The following density and mean nearest-neighbour distance of 10 crystals of space group P-6m2 were calculated with LAMMPS at the rigid-ion Morse level. The mean atomic mass is not a calculated result but follows from the formula.

```
crystal	mean atomic mass (u)	density (g/cm³)	mean nearest-neighbour distance (Å)
Mg4ZnNi3O8	29.2	4.365	2.012
SiGeO4	27.5	2.417	1.635
TiSi3O8	21.7	1.948	1.619
Mg5ZnO6	23.6	3.494	2.019
TiGeO4	30.7	2.320	1.734
GeSnO4	42.6	2.864	1.767
Ca5ZnO6	30.1	3.133	2.244
MnZnO2	38.1	5.334	2.057
Ca3ZnO4	31.2	3.326	2.217
BaSrO2	64.2	5.636	2.647
```

As a rule, though not strictly, mean nearest-neighbour distances and densities rise together in this table. Ca5ZnO6 and Mg4ZnNi3O8 go against this tendency: Ca5ZnO6 has the larger mean nearest-neighbour distance (2.244 Å against 2.012 Å), yet its density is lower (3.133 g/cm³ against 4.365 g/cm³). BaSrO2 has the largest mean nearest-neighbour distance in the table (2.647 Å), and TiSi3O8 has the smallest mean nearest-neighbour distance (1.619 Å).